This table holds calculated volume per atom and density for 14 crystals of space group Im-3m. The calculations used PBE as implemented in VASP 6.6.1.

| crystal | volume per atom (Å³) | density (g/cm³) |
|---|---|---|
| K | 93.43 | 0.7 |
| Al4P | 19.35 | 2.4 |
| Rb4O | 44.00 | 2.7 |
| Al6Ir | 25.74 | 3.3 |
| Ti4Ga | 20.01 | 4.3 |
| Mg3SnO4 | 11.40 | 4.7 |
| Se | 25.12 | 5.2 |
| SiAs3 | 19.16 | 5.5 |
| Sn4S | 29.35 | 5.7 |
| Ga3Sb | 22.60 | 6.1 |
| In4Ru | 24.80 | 7.5 |
| PbSb3 | 31.25 | 7.6 |
| Hf4Cl3 | 19.47 | 10.0 |
| RbIr3 | 19.82 | 13.9 |

No clear relation between the density and the volume per atom is seen in this table. Density equals the mean atomic mass divided by the volume per atom. With mass in u and volume in Å³, multiply by 1.6605 to get g/cm³. For RbIr3 the density is 13.9 g/cm³, the highest density listed. For K it is 0.7 g/cm³, the lowest density listed.

As a rule PBE gives slightly larger volumes than experiment, hence slightly lower densities.